The minimum direct gaps of crystals of three elements, calculated

Calculated values of minimum direct gaps follow for 13 crystals of three elements. Method: PBEsol. Program: GPAW. Geometries come from an earlier relaxation with LDA. The mean atomic mass comes from the formula, not from the calculations.

\begin{tabular}{lrrr}
\hline
crystal & structure & minimum direct gap (eV) & mean atomic mass (u) \\
\hline
ZrHf3O8 & P2/m & 3.80 & 63 \\
PbClF & P4/nmm & 3.31 & 87 \\
LiNbO3 & R3c & 3.28 & 30 \\
ScGaN2 & R-3m & 2.86 & 36 \\
Hf3SnO8 & Pmm2 & 2.86 & 65 \\
ZnCdF4 & Cmmm & 2.84 & 42 \\
ZrTiO4 & P2\_1 & 2.66 & 34 \\
Cs2TeCl6 & Fm-3m & 2.59 & 67 \\
CsICl2 & R-3m & 2.43 & 83 \\
LuNbO4 & P-4m2 & 1.87 & 55 \\
MgZnO2 & P3m1 & 1.74 & 30 \\
ZrPbS3 & Pnma & 0.90 & 79 \\
Sr2FeI6 & Fm-3m & 0.49 & 110 \\
\hline
\end{tabular}

The minimum direct gap and the mean atomic mass show no obvious connection here. PbClF and LiNbO3 have nearly the same minimum direct gap (3.31 eV and 3.28 eV) but clearly different mean atomic mass: 87 u against 30 u. Of the crystals listed, ZrHf3O8 has the largest minimum direct gap (3.80 eV). The smallest belongs to Sr2FeI6 (0.49 eV).